# Table of shear modulus and longitudinal speed of sound for crystals that contain titanium

Calculated shear modulus and longitudinal speed of sound of 14 crystals that contain titanium (PET-OMat-S, UPET). The mean atomic mass is not calculated but follows from the formula.

```
crystal     structure  shear modulus (GPa)  longitudinal speed of sound (km/s)  mean atomic mass (u)
TiPdTe2S2        P2/m                 19.9                               3.237                    79
TiAs        rock salt                 49.9                               5.593                    61
TiCoCu2Se4      I-42m                 12.2                               4.034                    69
Cs2MgTiBr6      P-3m1                  4.5                               2.153                    82
ZrTiGe2          Pmma                 39.7                               4.981                    71
TiCrN2           Imma                121.0                               8.071                    32
TiAl5Rh        P4/mmm                 65.7                               7.001                    41
Ti2VSiC4         P3m1                 64.2                               8.258                    28
HfTiCN             Pm                159.8                               6.961                    63
Ti3Ga          I4/mmm                 53.8                               5.847                    53
TiNbCoSi2       I-4m2                 68.4                               6.685                    51
HfTiMo2Si4       C2/m                 68.5                               5.933                    66
TiAlCoIr         Pmmm                 80.0                               5.451                    82
TiCo4W           Pmma                116.2                               5.850                    78
```

The longitudinal speed of sound ranges from 2.153 km/s for Cs2MgTiBr6 to 8.258 km/s for Ti2VSiC4. Crystals with a higher mean atomic mass mostly have a lower longitudinal speed of sound. The trend does not hold for HfTiCN and Ti3Ga. HfTiCN has the higher mean atomic mass, 63 u against 53 u, but its longitudinal speed of sound is higher, 6.961 km/s against 5.847 km/s. Likewise, HfTiMo2Si4 has a higher mean atomic mass than TiAs (66 u against 61 u), and its longitudinal speed of sound (5.933 km/s) is nonetheless higher than that of TiAs (5.593 km/s). With mean atomic mass values of 79 u and 78 u, TiPdTe2S2 and TiCo4W are close, yet their longitudinal speed of sound differs clearly: 3.237 km/s against 5.850 km/s.